We computed the effective electron mass and band gap of 10 crystals of four elements with LDA in GPAW. The values are listed below. The geometries entering these calculations come from a prior relaxation with PBEsol.

```
crystal	electron mass (mₑ)	band gap (eV)
MgZnCd2O4 (Amm2)	0.10	0.351
KAlSiO4 (P31c)	0.48	4.389
Ti4PdPt3Ge4 (P-43m)	0.53	0.849
Sr2LaNbO6 (Pmm2)	0.54	2.315
Cs2LaAgCl6 (Fm-3m)	0.57	3.411
Rb2IBrO6 (R3m)	0.58	2.999
MgScSe2I (I-4m2)	0.59	1.490
NbInGe2O8 (I-4m2)	1.27	3.112
Li2TiGeO5 (P4/nmm)	2.36	3.522
BaSrMn2F12 (R-3m)	4.26	1.990
```

Knowing the effective electron mass of a crystal in this set tells one little about its band gap. The effective electron mass ranges from 0.10 mₑ for MgZnCd2O4 to 4.26 mₑ for BaSrMn2F12.